The following table contains calculated effective hole mass, effective electron mass and band gap for 8 crystals of three elements. All calculations used r2SCAN and were run in VASP 6.6.1. Prior to these calculations, the geometries were optimised with PBEsol.

```
crystal   structure  hole mass (mₑ)  electron mass (mₑ)  band gap (eV)
Si4Ge5Sn      I-4m2            0.14               0.286           0.42
AlGa4P5         R3m            0.25               0.336           1.85
Li3PO4       I4/mmm            1.43               1.043           3.20
HfGeO4       I4_1md            1.72               0.358           2.65
AlIn2As3       C222            0.14               0.062           0.89
NaAgCl2      P4/mmm            0.69               0.321           1.88
Mg3CdO4        P3m1            1.28               0.386           1.65
BaTi2O5          C2            2.84               1.075           2.49
```

A mean effective hole mass of 1.82 mₑ is found for the 4 crystals that contain oxygen, and a mean of 0.30 mₑ for all others. The effective hole mass and the effective electron mass are positively correlated in this set, in that a larger effective hole mass usually goes together with a larger effective electron mass. The trend does not hold for HfGeO4 and Li3PO4. The effective hole mass is larger for HfGeO4 (1.72 mₑ) than for Li3PO4 (1.43 mₑ), but the effective electron mass of HfGeO4, 0.358 mₑ, is smaller than the 1.043 mₑ of Li3PO4.